Listed below are 18 point defects in crystals that contain cobalt with their defect formation energy and maximum atomic spin moment, as obtained from PBE calculations in VASP 6.6.1.

```
crystal,crystal structure,defect,defect formation energy (eV),max. spin moment of an atom (μB)
AlFe2Co,P4/mmm,"N interstitial, cell of 33 atoms",-0.57,2.406
CoNiCu,P3m1,"Ni-on-Co antisite, cell of 27 atoms",-0.11,1.673
AlCo,P4/mmm,"Co vacancy, −0.5% biaxial strain in the (001) plane, cell of 31 atoms",0.03,0.098
Ga2CoO4,spinel,"Li interstitial, cell of 29 atoms",0.12,2.514
Co,I4/mmm,"H interstitial, +2.4% biaxial strain in the (001) plane, cell of 28 atoms",0.12,1.699
MnFe2Co6Si3,I4/mmm,"Mn-on-Co antisite (next to 2 Fe, 2 Mn and 4 Si), cell of 24 atoms",0.20,3.034
TiNbCo4,F-43m,"Nb-on-Ti antisite, cell of 24 atoms",0.45,0.389
BeCo,CsCl type,"Be-on-Co antisite, cell of 32 atoms",0.71,0.517
Li3CoN2,Ibam,"Li vacancy (next to 1 Co, 5 Li and 4 N), cell of 23 atoms",0.73,0.400
NbCo2,cubic Laves,"Co-on-Nb antisite, cell of 24 atoms",0.78,1.289
Al3Co2Ni,P-3m1,"Co vacancy, cell of 35 atoms",0.84,0.606
Co4Si3Ge,R3,"Co-on-Ge antisite, cell of 32 atoms",1.02,1.786
Al3FeCo4,Im-3m,"Co vacancy, cell of 31 atoms",1.38,2.650
Al6Co5Ru,P4/mmm,"Al-on-Co antisite (site 2 of 3), cell of 24 atoms",1.44,0.177
Ta4Co2N,Fd-3m,"Co vacancy, cell of 27 atoms",1.45,0.380
Zn5CoO6,Cm,"Zn vacancy (site 2 of 5), cell of 35 atoms",2.76,2.759
CoCO3,R-3c,"O vacancy, cell of 39 atoms",4.40,2.578
Mg2CoO4,spinel,"Mg vacancy, cell of 27 atoms",6.85,2.887
```

At the upper end of the range of maximum atomic spin moment lies the Mn-on-Co antisite in MnFe2Co6Si3 with 3.034 μB. At the lower end lies the Co vacancy in AlCo with 0.098 μB. No clear relation between the maximum atomic spin moment and the defect formation energy is seen in this table. Only neutral defects are included, and their energies are taken relative to the pure elements with which atoms are exchanged.